We list 11 crystals of space group Imm2 that contain phosphorus in the table below. Each row shows the maximum zone-centre phonon frequency without LO shift, density and lattice thermal conductivity at 300 K of one crystal. These values were computed with PBEsol in the unnamed code.

```
crystal     max. phonon at Γ, no LO shift (cm⁻¹)  density (g/cm³)  lattice thermal conductivity at 300 K (W/(m K))
In3Sb2P                                      301              5.5                                             9.95
GaIn4Sb2P3                                   306              5.2                                             8.00
In5As4P                                      307              5.4                                            20.58
GaIn4As2P3                                   327              5.1                                            17.41
Ga3Sb2P                                      347              5.3                                            17.88
Al3Sb2P                                      410              3.8                                            29.35
AlGa2AsP2                                    427              4.0                                            35.62
Al2Ga3P5                                     444              3.4                                            38.19
Al2Ga2InP5                                   446              3.6                                            28.13
AuSi2P3                                      514              5.1                                             7.97
AgSi2P3                                      517              3.7                                            12.90
```

The density ranges from 3.4 g/cm³ for Al2Ga3P5 to 5.5 g/cm³ for In3Sb2P. The table shows a tendency. The maximum zone-centre phonon frequency without LO shift mostly falls as the density grows. Compare AuSi2P3 with Al3Sb2P. The density is higher for AuSi2P3 (5.1 g/cm³ against 3.8 g/cm³). The maximum zone-centre phonon frequency without LO shift is higher for AuSi2P3 (514 cm⁻¹ against 410 cm⁻¹). This runs against the tendency.